**Work function, surface energy and mean nearest-neighbour distance of films with (0001) faces**

For 19 films with (0001) faces the calculated work function, surface energy and mean nearest-neighbour distance are given below. The calculations used PBEsol and were run in VASP.

```
crystal         crystal structure    film  work function (eV)  surface energy (J/m²)  mean nearest-neighbour distance (Å)
Pb(0001)                      hcp   8.9 Å               4.160                  0.487                                3.437
Li(0001)                     R-3m   5.0 Å               3.450                  0.530                                2.939
Mg(0001)                      hcp  15.4 Å               3.710                  0.592                                3.175
Te(0001)                   P3_221   4.0 Å               4.177                  0.608                                2.597
La(0001)                 P6_3/mmc   5.9 Å               3.395                  0.784                                3.469
LiZn3(0001)              P6_3/mmc   8.6 Å               4.195                  0.921                                2.665
TlMo3Se3(0001)             P6_3/m  11.2 Å               4.560                  1.018                                2.666
Ag(0001)                 P6_3/mmc   7.0 Å               4.726                  1.037                                2.848
LuAl3(0001)              P6_3/mmc   9.2 Å               4.073                  1.381                                2.826
Sc(0001)                      hcp  10.2 Å               3.538                  1.387                                3.112
Zr(0001)                      hcp  10.2 Å               4.283                  1.785                                3.025
Ti3Ag(0001)              P6_3/mmc   4.8 Å               4.276                  1.860                                2.742
V2O3(0001)                   R-3c   9.5 Å               3.294                  1.887                                1.878
Mn3Sn(0001)              P6_3/mmc   8.5 Å               4.513                  1.904                                2.516
Ni(0001)                      hcp  10.0 Å               5.233                  2.207                                2.432
Rh(0001)                      hcp  13.2 Å               5.365                  2.401                                2.637
VSi2(0001)                 P6_222   8.4 Å               4.191                  2.410                                2.463
TiNi3(0001)              P6_3/mmc  10.3 Å               5.158                  2.441                                2.450
Co(0001)                      hcp   7.9 Å               5.083                  2.511                                2.384
```

- In most pairs of crystals, the one with the larger mean nearest-neighbour distance has the lower surface energy.
- Compare Zr(0001) and Te(0001): mean nearest-neighbour distance 3.025 Å and 2.597 Å, surface energy 1.785 J/m² and 0.608 J/m². Here the crystal with the larger mean nearest-neighbour distance has the higher surface energy, against the trend.
- TlMo3Se3(0001) and Rh(0001) are almost equal in mean nearest-neighbour distance, at 2.666 Å and 2.637 Å, but clearly apart in surface energy, at 1.018 J/m² and 2.401 J/m².